For 11 crystals of space group Cc we calculated the volume per atom and band gap on the k-point mesh with PBE+U in VASP 6.6.1, and the table collects those values. Gaps under 0.1 eV are given as zero.

| crystal | volume per atom (Å³) | gap on the k-point mesh (eV) |
|---|---|---|
| Mg2VGaO5 | 11.13 | 1.0 |
| Nb2Cr2Co2O9 | 11.66 | 1.0 |
| ZnCrCd3O6 | 12.99 | 0.8 |
| SrCrSi3O9 | 13.02 | 1.1 |
| V2CrO3F6 | 13.26 | 2.1 |
| Cr3Sn2O9 | 14.62 | 1.0 |
| Cr3SnPbO9 | 14.90 | 1.0 |
| Sr3MnO4F | 15.38 | 1.5 |
| Sr4MnFeO6 | 15.93 | 1.8 |
| KNa3NiO3 | 16.19 | 1.7 |
| Cs2MnP2O7 | 20.44 | 3.5 |

Among these crystals, Cs2MnP2O7 has the largest band gap on the k-point mesh, 3.5 eV, while ZnCrCd3O6 has the smallest, 0.8 eV. Now compare volume per atom with band gap on the k-point mesh: crystals with a larger volume per atom mostly have a larger band gap on the k-point mesh too. Against the trend, Sr3MnO4F has a larger volume per atom than V2CrO3F6, 15.38 Å³ against 13.26 Å³, and a band gap on the k-point mesh that is smaller, 1.5 eV against 2.1 eV. There is another exception in Cr3SnPbO9 and SrCrSi3O9. Of the two, Cr3SnPbO9 has the larger volume per atom, 14.90 Å³ against 13.02 Å³, yet its band gap on the k-point mesh is smaller than that of SrCrSi3O9: 1.0 eV compared with 1.1 eV. Take the 3 crystals that contain manganese. Their mean band gap on the k-point mesh is 2.3 eV. For the remaining crystals it's 1.2 eV.